## Sheets that contain tellurium and their calculated electron affinity and band gap

This table gathers calculated values of the electron affinity and band gap for 6 sheets that contain tellurium. All of them come from rev-vdW-DF2 calculations run in VASP 6.6.1. The structures used here were relaxed beforehand with PBEsol, a separate method from the one used for the properties.

| crystal | electron affinity (eV) | band gap (eV) |
|---|---|---|
| GeSb2Te2Se2 | 4.817 | 0.2 |
| Bi2Sb2Te5S | 4.567 | 0.6 |
| ZnTe | 4.406 | 0.8 |
| Sb2As2Te5S | 4.377 | 0.4 |
| WMoTe4 | 3.825 | 1.2 |
| WMoTe2Se2 | 3.793 | 1.3 |

The largest band gap in this set belongs to WMoTe2Se2 (1.3 eV), and the smallest band gap belongs to GeSb2Te2Se2 (0.2 eV). As a broad tendency, the crystals with a larger band gap are the ones with a smaller electron affinity, though not in every case. The tendency does not hold for Bi2Sb2Te5S and Sb2As2Te5S. Here the crystal with the larger band gap is Bi2Sb2Te5S (0.6 eV against 0.4 eV), but the electron affinity of Bi2Sb2Te5S (4.567 eV) is larger than that of Sb2As2Te5S (4.377 eV).